# Crystals of four elements and their band gap and effective electron mass

Below, the table shows the band gap and effective electron mass of 14 crystals of four elements, as we calculate them with PBE in CP2K 2026.2. The crystal structures come from an earlier relaxation with r2SCAN. The mean atomic mass does not come from the calculations. It follows directly from the chemical formula.

| crystal | structure | band gap (eV) | electron mass (mₑ) | mean atomic mass (u) |
|---|---|---|---|---|
| NaLaSn2O6 | P4/mmm | 1.48 | 0.20 | 50 |
| HfTiGe2O6 | Fm-3m | 1.72 | 0.28 | 47 |
| MgSc2PbO6 | Imm2 | 0.68 | 0.41 | 42 |
| Tl2SnAs2S6 | P-3 | 0.94 | 0.42 | 79 |
| Sr2ScNbO6 | P4/mmm | 0.77 | 0.43 | 41 |
| Mg2SiGeO6 | Cc | 3.72 | 0.44 | 25 |
| Y2ScAlO6 | P4/mmm | 2.42 | 0.49 | 35 |
| NaAlSiO4 | P6_3 | 4.18 | 0.51 | 20 |
| BaSrZr2O6 | Cmcm | 3.47 | 0.58 | 50 |
| LaAl2Bi5O12 | Cm | 2.48 | 0.60 | 71 |
| BaHf2SnO6 | P4/mmm | 2.82 | 0.62 | 71 |
| KLaZr2O6 | Pmm2 | 3.21 | 0.62 | 46 |
| BaZr2PbO6 | Cmcm | 2.97 | 0.63 | 62 |
| Sc2HfGeO7 | Cm | 4.37 | 1.73 | 41 |

Sc2HfGeO7 has the largest band gap in the table (4.37 eV), and MgSc2PbO6 has the smallest band gap (0.68 eV). Crystals with a larger effective electron mass tend to have a larger band gap as well. The trend breaks for LaAl2Bi5O12 and Mg2SiGeO6. Although the effective electron mass of LaAl2Bi5O12 is larger (0.60 mₑ, compared with 0.44 mₑ for Mg2SiGeO6), the band gap of LaAl2Bi5O12 is smaller (2.48 eV, compared with 3.72 eV). Likewise, BaZr2PbO6 does not follow the tendency when we compare it with NaAlSiO4. Its effective electron mass is larger, 0.63 mₑ against 0.51 mₑ, but its band gap is smaller, 2.97 eV against 4.18 eV.

Measured band gaps are usually larger than those that PBE predicts.